For 8 crystals of space group Pm, the table gives band gaps. The values come from GLLB-SC calculations that I run in GPAW. The geometries are those relaxed with r2SCAN+D3(BJ), a separate step with another method. The mean atomic mass is taken from the formula, not from the calculations.

```
crystal    mean atomic mass (u)  band gap (eV)
BiSb3Te6                 133.99          0.650
Bi3SbTe6                 151.43          0.798
Ga4Te3Se                  92.58          0.929
HfPtSe2S2                 99.27          1.032
Mo4Se7S                   80.72          1.304
WMo3Se2S6                 68.50          1.339
WTeSe                    130.14          1.360
SnSeS                     76.58          1.508
```

I see a tendency for the band gap to be smaller in crystals whose mean atomic mass is higher. Against this tendency, WTeSe has a higher mean atomic mass than Ga4Te3Se (130.14 u against 92.58 u) and yet a larger band gap (1.360 eV against 0.929 eV). Averaged over the crystals that contain sulfur, 4 in all, the band gap is 1.296 eV. For the rest it is 0.934 eV. SnSeS has the largest band gap in the table, 1.508 eV, and BiSb3Te6 the smallest, 0.650 eV.